## Log entry: mean nearest-neighbour distance, elastic constant C11 and elastic constant C44 of crystals of space group P-3m1

The numbers in this table are calculated, not measured: mean nearest-neighbour distance, elastic constant C11 and elastic constant C44 for 11 crystals of space group P-3m1, from SevenNet-l3i5 runs in SevenNet 0.13.0.

| crystal | mean nearest-neighbour distance (Å) | C11 (GPa) | C44 (GPa) |
|---|---|---|---|
| CdGe2Te3 | 3.0140 | 74 | 16.1 |
| Zn2Fe3Au | 2.5345 | 188 | 18.4 |
| Ba2SrO3 | 2.7199 | 122 | 40.6 |
| GdInO3 | 2.2615 | 178 | 41.7 |
| Co3Ni2Ag | 2.4866 | 344 | 42.7 |
| Fe3Co2Ni | 2.3952 | 225 | 47.1 |
| La2O3 | 2.4426 | 191 | 50.7 |
| MnNi9Pt2 | 2.5352 | 320 | 56.1 |
| YIn2BiO6 | 2.1875 | 202 | 57.8 |
| Ga2InBiO6 | 2.0341 | 207 | 83.2 |
| Hf2VC3 | 2.2283 | 476 | 185.9 |

The elastic constant C44 of Hf2VC3 is highest in the table at 185.9 GPa, while that of CdGe2Te3 is lowest at 16.1 GPa. On the whole, crystals with a higher elastic constant C44 have a smaller mean nearest-neighbour distance, though not every pair follows this. Not every pair follows it. For MnNi9Pt2 the elastic constant C44 is 56.1 GPa and for GdInO3 it is 41.7 GPa, but the mean nearest-neighbour distance of MnNi9Pt2 (2.5352 Å) is larger than that of GdInO3 (2.2615 Å).